Calculations with optB88-vdW in SIESTA 5.4.2 gave the density of states near the Fermi level, density and mean nearest-neighbour distance listed here. The table holds 15 crystals that contain niobium.

```
crystal      structure  DOS within 0.2 eV of the Fermi level (states/eV per atom)  density (g/cm³)  mean nearest-neighbour distance (Å)
TaNbS5            Amm2                                                       0.60            4.140                                2.396
ZrTi2NbSi4        Cmmm                                                       0.58            5.014                                2.643
NbVSi2            Pmmm                                                       0.66            5.613                                2.568
Sr2NbSnO6         I4/m                                                       0.18            5.628                                2.151
NbP            WC type                                                       0.35            6.311                                2.560
NbN           wurtzite                                                       0.31            6.672                                1.990
SrNb2PbO6       P4/mmm                                                       0.32            7.065                                2.199
TaNb4P5           C2/m                                                       0.68            7.074                                2.495
NbAl2Ru3         P-3m1                                                       0.47            8.543                                2.633
TaNb4C5           C2/m                                                       0.36            8.961                                2.230
NbMo         CsCl type                                                       0.60            9.300                                2.798
TaNb4N5           C2/m                                                       0.40            9.417                                2.178
TaNbN2           P-6m2                                                       0.07           11.386                                2.237
NbAlW2         Heusler                                                       0.92           12.359                                2.771
NbIr3       Cu3Au type                                                       0.42           18.383                                2.776
```

The highest density of states near the Fermi level in the table belongs to NbAlW2. The lowest belongs to TaNbN2. Compare density of states near the Fermi level and mean nearest-neighbour distance. In most cases, the crystal with the higher density of states near the Fermi level also has the larger mean nearest-neighbour distance. Compare TaNb4P5 with NbIr3. TaNb4P5 has the higher density of states near the Fermi level: 0.68 states/eV per atom against 0.42 states/eV per atom. Its mean nearest-neighbour distance is smaller, though: 2.495 Å against 2.776 Å. Split the table in two. The 3 crystals that contain nitrogen have a mean density of states near the Fermi level of 0.26 states/eV per atom. The rest have a mean of 0.51 states/eV per atom. These calculations do not show whether all of these crystals can be made. Some exist only on paper.